The table lists the density of states near the Fermi level, maximum atomic spin moment and surface energy of 11 films with (110) faces, calculated with PBE in FLEUR.

<table>
<tr><th>crystal</th><th>crystal structure</th><th>film</th><th>DOS within 0.2 eV of the Fermi level (states/eV per atom)</th><th>max. spin moment of an atom (μB)</th><th>surface energy (J/m²)</th></tr>
<tr><td>VCo2Sn(110)</td><td>Heusler</td><td>4.3 Å</td><td>1.34</td><td>0.000</td><td>1.341</td></tr>
<tr><td>MgTiCu2(110)</td><td>P4/mmm</td><td>6.6 Å</td><td>0.90</td><td>0.630</td><td>1.369</td></tr>
<tr><td>MnGa(110)</td><td>P4/mmm</td><td>9.6 Å</td><td>0.68</td><td>3.248</td><td>1.401</td></tr>
<tr><td>Mn2ZnAl(110)</td><td>P4/mmm</td><td>7.7 Å</td><td>0.87</td><td>3.256</td><td>1.759</td></tr>
<tr><td>FeCoNi2(110)</td><td>Pmm2</td><td>8.1 Å</td><td>1.09</td><td>2.890</td><td>2.008</td></tr>
<tr><td>NiPt(110)</td><td>P4/mmm</td><td>11.5 Å</td><td>1.52</td><td>0.817</td><td>2.030</td></tr>
<tr><td>Fe2CoNi(110)</td><td>Pmmm</td><td>4.1 Å</td><td>1.03</td><td>2.887</td><td>2.044</td></tr>
<tr><td>FeRu2Si(110)</td><td>Heusler</td><td>8.3 Å</td><td>0.90</td><td>2.973</td><td>2.186</td></tr>
<tr><td>FeCo(110)</td><td>CsCl type</td><td>12.1 Å</td><td>0.65</td><td>2.901</td><td>2.300</td></tr>
<tr><td>Mn2RuSi(110)</td><td>F-43m</td><td>4.1 Å</td><td>0.72</td><td>3.846</td><td>2.325</td></tr>
<tr><td>FeNi(110)</td><td>P4/mmm</td><td>7.1 Å</td><td>1.08</td><td>2.972</td><td>2.384</td></tr>
</table>

At the top of the range in maximum atomic spin moment stood Mn2RuSi(110) with 3.846 μB, and at the bottom VCo2Sn(110) with 0.000 μB. Crystals with a larger maximum atomic spin moment mostly had a lower density of states near the Fermi level. One exception was Mn2ZnAl(110): its maximum atomic spin moment was larger than that of FeCo(110) (3.256 μB against 2.901 μB), yet its density of states near the Fermi level was higher (0.87 states/eV per atom against 0.65 states/eV per atom). The tendency also failed for FeCoNi2(110) and MgTiCu2(110). Here FeCoNi2(110) was the crystal with the larger maximum atomic spin moment, 2.890 μB compared with 0.630 μB, and still its density of states near the Fermi level was higher than that of MgTiCu2(110): 1.09 states/eV per atom against 0.90 states/eV per atom. With almost equal maximum atomic spin moment (2.890 μB for FeCoNi2(110), 2.901 μB for FeCo(110)), the two differed clearly in density of states near the Fermi level, at 1.09 states/eV per atom and 0.65 states/eV per atom. Across the table, the 3 crystals that contain manganese had a mean maximum atomic spin moment of 3.450 μB, and the others one of 2.009 μB.